The surface energy and band gap of films that contain yttrium

This table gives calculated values of the surface energy and band gap for 11 films that contain yttrium. The calculations were carried out with PBEsol in Quantum ESPRESSO 7.5.

```
crystal           crystal structure    film  surface energy (J/m²)  band gap (eV)
YVPb2O6(010)                   Amm2   6.2 Å                  0.595           2.29
YS(001)                   rock salt  10.9 Å                  0.746           0.00
YGaPb(10-10)                  P-62m   6.6 Å                  0.870           0.00
YScInN3(110)                   I4mm   4.7 Å                  0.984           0.61
YAlO3(11-20)                   P3m1   8.3 Å                  1.049           2.79
Y2AlSi2Sn(010)                 C2/m   6.2 Å                  1.065           0.00
La3YO6(11-20)                  P3m1   7.7 Å                  1.082           2.83
Ba2YNbO6(110)                 Fm-3m  11.9 Å                  1.287           2.60
Y3Si2I(11-20)                 P-3m1   6.2 Å                  1.287           0.00
YTaBe2Si2(11-20)              P-3m1   5.6 Å                  1.906           0.00
YSc2In3N6(100)                 C2/m   4.9 Å                  2.321           0.00
```

In this set, YSc2In3N6(100) stands at the top in surface energy, with 2.321 J/m², and YVPb2O6(010) at the bottom, with 0.595 J/m². Knowing the band gap of a crystal in this table does not allow a reliable guess at its surface energy.